### Work function and density of states near the Fermi level of films that contain tungsten

Here are 9 films that contain tungsten with their work function and density of states near the Fermi level. The values were calculated with rev-vdW-DF2, using CP2K. Before these calculations, the structures were relaxed with PBEsol, which is a different method from the one used for the values here.

```
crystal,crystal structure,film,work function (eV),DOS within 0.2 eV of the Fermi level (states/eV per atom)
Hf2W2N5(010),C2/m,4.3 Å,3.197,0.372
Ta7Ru2W5(100),–,"11 Å, Ru at the surface",4.245,0.860
TaW(100),–,"11 Å, W at the surface",4.273,0.954
TiWSi2Ge2(110),F222,6.2 Å,4.438,0.580
NbWSi2Ge2(010),Cm,6.6 Å,4.670,0.546
WSi2(001),I4/mmm,15.7 Å,4.681,0.360
WSiGe(110),I4mm,4.6 Å,4.772,0.882
WSiC2(11-20),R3m,9.3 Å,4.779,0.395
WMo2(010),Fmmm,6.7 Å,4.965,0.903
```

In this table the density of states near the Fermi level and the work function show no clear relation to each other. The work function is largest for WMo2(010) (4.965 eV) and smallest for Hf2W2N5(010) (3.197 eV).